### The minimum optical phonon frequency and elastic constant C33 of crystals of space group P3m1 that contain sulfur

Here I collect 10 crystals of space group P3m1 that contain sulfur together with their minimum optical phonon frequency and elastic constant C33. All values come from my own MACE-MPA-0+D3(BJ) calculations in MACE.

```
crystal	min. optical phonon at Γ (cm⁻¹)	C33 (GPa)
Sn4TeS7	67	33
AlGaSeS	29	35
Zn2Cd4SeS5	17	107
GaInS2	23	59
ZrSeS	130	39
ZnHg2Te2S	15	78
PtSnS4	23	57
ZrPtS4	22	51
GaIn3Se2S2	21	45
Hg3SeS2	17	81
```

I find the highest elastic constant C33 for Zn2Cd4SeS5, at 107 GPa, and the lowest for Sn4TeS7, at 33 GPa. If I compare two crystals from the table, the one with the higher elastic constant C33 more often than not has the lower minimum optical phonon frequency. I would point to GaInS2 and GaIn3Se2S2 as a case that goes against this. Although GaInS2 has the higher elastic constant C33 (59 GPa, compared with 45 GPa), its minimum optical phonon frequency (23 cm⁻¹) is higher than that of GaIn3Se2S2 (21 cm⁻¹).